The table below collects the surface energy and mean nearest-neighbour distance of 8 films with (010) faces, all of them calculated with PET-MAD-S 1.6 in UPET.

| crystal | crystal structure | film | surface energy (J/m²) | mean nearest-neighbour distance (Å) |
|---|---|---|---|---|
| ZrTaN2(010) | C2/m | 4.6 Å | 2.63 | 2.07 |
| Ba2LaNbO6(010) | C2/m | 9.2 Å | 1.25 | 2.15 |
| TaWN2(010) | Pmc2_1 | 17.5 Å | 2.62 | 2.17 |
| Zn2Cd3TeSe4(010) | Cm | 4.3 Å | 0.30 | 2.48 |
| ZrSi(010) | Pnma | 5.7 Å | 1.95 | 2.54 |
| HfMoAs4(010) | Cm | 6.7 Å | 1.51 | 2.54 |
| Ge2SnTe2Se(010) | P3m1 | 6.3 Å | 0.44 | 2.67 |
| CsPbI3(010) | Pnma | 7.1 Å | 0.19 | 3.22 |

Comparing the surface energy with the mean nearest-neighbour distance, one finds that a higher surface energy goes with a smaller mean nearest-neighbour distance in most of the table. The tendency does not hold everywhere. Compared with Ba2LaNbO6(010), ZrSi(010) has the higher surface energy (1.95 J/m² against 1.25 J/m²) but a mean nearest-neighbour distance that is larger, 2.54 Å against 2.15 Å.